Computed formation energy and volume per atom across crystals that contain yttrium

Set: 19 crystals that contain yttrium. Quantities: formation energy and volume per atom. Source: PBE+U calculations in VASP. Mean atomic mass comes from the formula, not from the calculations.

```
crystal,formation energy (eV/atom),mean atomic mass (u),volume per atom (Å³)
Y2MgVO6 (P2_1/c),-3.407,34.9,11.47
YVO3 (Pnma),-3.301,37.6,11.64
Y2MnCrO6 (P2_1/c),-3.126,38.1,11.52
Y2CrFeO6 (P2_1/c),-3.051,38.2,11.46
BaYV2O6 (P-1),-3.050,42.4,12.34
YCo2F8 (I-42m),-3.023,32.6,12.21
Ba2YV3O8 (Cmmm),-2.945,46.0,13.63
YNbMnO6 (P312),-2.945,37.0,12.50
SrYV3O7 (Cmm2),-2.800,36.8,15.09
Y2FeCoO6 (P2_1/c),-2.771,38.9,11.00
RbYCrO4 (P4/nmm),-2.667,41.5,14.09
BaYNiO4 (Pnma),-2.661,49.8,13.46
Ba6Y2Co4O15 (C2),-2.653,54.7,16.46
Y4Ni3O10 (I4/mmm),-2.604,40.7,11.28
NaYCr2O6 (Pmn2_1),-2.506,31.2,10.73
BaYFe3O7 (Cmm2),-2.411,42.1,15.27
GdY2GaNi3 (Cmcm),-0.507,83.0,19.24
Eu2Y4Ga17Ag5 (C2/m),-0.438,85.1,19.88
Eu3Y7Cd3Rh (P6_3/mmc),-0.265,108.5,30.11
```

Of all entries, Eu3Y7Cd3Rh shows the largest volume per atom, 30.11 Å³. At the other end is NaYCr2O6, with 10.73 Å³. In most cases, where the mean atomic mass is higher, the volume per atom is larger. The trend fails for Y2FeCoO6 against YCo2F8. Mean atomic mass: 38.9 u and 32.6 u. Volume per atom: 11.00 Å³ and 12.21 Å³. The volume per atom of Y2FeCoO6 is smaller despite the higher mean atomic mass. The same break in the trend appears for Y4Ni3O10 and SrYV3O7. The mean atomic mass of Y4Ni3O10 (40.7 u) is higher than that of SrYV3O7 (36.8 u). Even so, the volume per atom of Y4Ni3O10 (11.28 Å³) is smaller than that of SrYV3O7 (15.09 Å³). Group 1: the 15 crystals that contain oxygen, mean volume per atom 12.80 Å³. Group 2: all others, mean volume per atom 20.36 Å³.